Calculated Fermi velocity and density of states near the Fermi level of crystals of space group P4/mmm

We calculated the Fermi velocity and density of states near the Fermi level of 10 crystals of space group P4/mmm. The method was LDA. The calculations ran in GPAW. Before these calculations, all structures were relaxed with PBE. Note the difference between the columns. The mean atomic mass follows from the formula, not from the calculations.

\begin{tabular}{lrrr}
\hline
crystal & mean Fermi velocity (×10⁵ m/s) & DOS within 0.2 eV of the Fermi level (states/eV per atom) & mean atomic mass (u) \\
\hline
Al3Rh & 7.21 & 0.4 & 45.96 \\
MnPd & 4.98 & 0.5 & 80.68 \\
Zn2PdPt & 7.76 & 0.3 & 108.06 \\
CoNiSn2 & 3.58 & 0.8 & 88.76 \\
MnPt & 4.55 & 0.6 & 125.01 \\
MnNi & 3.23 & 0.8 & 56.82 \\
CoNiSi2 & 4.03 & 0.6 & 43.45 \\
HfNbC2 & 6.93 & 0.3 & 73.85 \\
TaAlCo2 & 3.59 & 0.7 & 81.45 \\
MnAl & 4.47 & 0.6 & 40.96 \\
\hline
\end{tabular}

No crystal in the table has a Fermi velocity above that of Zn2PdPt, which is 7.76 ×10⁵ m/s. No crystal has one below that of MnNi, which is 3.23 ×10⁵ m/s. As a rule, a higher Fermi velocity goes with a lower density of states near the Fermi level in this table. An exception is Al3Rh. Its Fermi velocity of 7.21 ×10⁵ m/s is higher than the 6.93 ×10⁵ m/s of HfNbC2. Its density of states near the Fermi level of 0.4 states/eV per atom is higher than the 0.3 states/eV per atom of HfNbC2. Group the crystals by whether they contain nickel. There are 3 that do, with a mean Fermi velocity of 3.61 ×10⁵ m/s. The others have a mean Fermi velocity of 5.64 ×10⁵ m/s. The series MnNi 3.23 ×10⁵ m/s, MnPd 4.98 ×10⁵ m/s, MnPt 4.55 ×10⁵ m/s replaces one element by the next one down the group. The Fermi velocity shows no steady trend.